# Table of mean nearest-neighbour distance and density for crystals of space group Cmcm

We calculated the mean nearest-neighbour distance and density of 9 crystals of space group Cmcm with PBEsol. The calculations were run in VASP 6.6.1, and the results are collected in the table below. The mean atomic mass listed here follows from the formula alone and is not an output of the calculations.

```
crystal  mean nearest-neighbour distance (Å)  mean atomic mass (u)  density (g/cm³)
GeH4                                  1.0693                    15              3.2
Al6Fe                                 2.4776                    31              3.5
Mg3CdF8                               2.0058                    28              3.9
Sb3N5                                 2.0578                    54              6.6
MgHfH3                                1.9549                    41              6.8
AgNbO3                                2.0761                    50              7.0
NaHg                                  3.0629                   112              7.5
Ta2NbC3                               2.2151                    82             12.4
Pt3SiGe                               2.4890                   137             14.7
```

The mean nearest-neighbour distance and the mean atomic mass tend to go together here. Where the mean nearest-neighbour distance is larger, the mean atomic mass is mostly higher as well. One exception is Al6Fe. Its mean nearest-neighbour distance is larger than that of Sb3N5 (2.4776 Å against 2.0578 Å), yet its mean atomic mass is lower (31 u against 54 u).